Computed band gaps, crystals that contain oxygen

For 8 crystals that contain oxygen, the band gaps below were calculated with LDA in FLEUR MaX-R8.1. Before these calculations, the crystal structures were relaxed with r2SCAN. The mean atomic mass is not a calculated result. It follows from the formula.

```
crystal             mean atomic mass (u)  band gap (eV)
LiO (P6_3/mmc)                     11.47            2.1
SrCu2O2 (I4_1/amd)                 49.34            1.8
ZnGeO3 (R3c)                       37.20            1.7
Ba2PbO4 (I4/mmm)                   77.98            1.4
Ti2SnPbO6 (P4/mmm)                 51.76            1.0
CdSnO3 (R32)                       55.82            0.5
Hf3NbO8 (Pm-3m)                    63.03            0.0
BiO2 (fluorite)                    80.33            0.0
```

Where the band gap is larger, the mean atomic mass tends to be lower. Compare Ba2PbO4 and CdSnO3: Ba2PbO4 has the larger band gap (1.4 eV, 0.5 eV), but the higher mean atomic mass (77.98 u, 55.82 u).